The table gives calculated values of the bulk modulus and shear modulus for 7 crystals that contain lithium. The calculations were done in VASP 6.6.1 with PBE. The column with the mean atomic mass follows from the formula alone and is not a calculated result.

| crystal | bulk modulus (GPa) | shear modulus (GPa) | mean atomic mass (u) |
|---|---|---|---|
| Li3NbS4 (P-43m) | 11 | 7 | 30.25 |
| Na3LiBr3Cl (R3m) | 16 | 3 | 43.88 |
| Li2AlTl (Heusler) | 33 | 18 | 61.31 |
| NaLi2AgSe2 (P-4m2) | 35 | 14 | 50.45 |
| NaLi2Ga3Se3S3 (P31m) | 48 | 19 | 48.26 |
| LiTaO3 (Cmcm) | 70 | 22 | 47.18 |
| Sr3LiNbO6 (R-3c) | 93 | 47 | 41.70 |

When the crystals are compared, those with a higher bulk modulus usually also show a higher shear modulus, though there may be exceptions. Na3LiBr3Cl departs from this tendency: its bulk modulus is higher than that of Li3NbS4 (16 GPa against 11 GPa), yet its shear modulus is lower (3 GPa against 7 GPa). The highest bulk modulus is found for Sr3LiNbO6 and the lowest for Li3NbS4, with values of 93 GPa and 11 GPa.